## Crystals that contain silicon, calculated volume per atom and electronic permittivity

The table lists volume per atom and electronic permittivity for 7 crystals that contain silicon. All values were calculated at the r2SCAN level with the unnamed plane-wave code.

| crystal | volume per atom (Å³) | electronic relative permittivity |
|---|---|---|
| Al2Ga2SiO8 (C2/m) | 10.081 | 3.17 |
| ThSiO4 (I4_1/amd) | 13.483 | 3.51 |
| Ge2SiN4 (P2_1/m) | 11.662 | 4.49 |
| Si4GeC5 (I-4) | 10.631 | 6.75 |
| ZnAu2SiS4 (Pmn2_1) | 21.139 | 6.80 |
| AlAgSiTe2Se2 (C2) | 28.052 | 7.23 |
| ZnSiAsP (I2_12_12_1) | 20.141 | 10.18 |

A larger volume per atom mostly goes with a higher electronic permittivity here. The tendency does not hold for ThSiO4 compared with Si4GeC5. ThSiO4 has the larger volume per atom, 13.483 Å³ against 10.631 Å³. Its electronic permittivity of 3.51 is still lower than the 6.75 of Si4GeC5. AlAgSiTe2Se2 has the largest volume per atom here (28.052 Å³). Al2Ga2SiO8 has the smallest (10.081 Å³).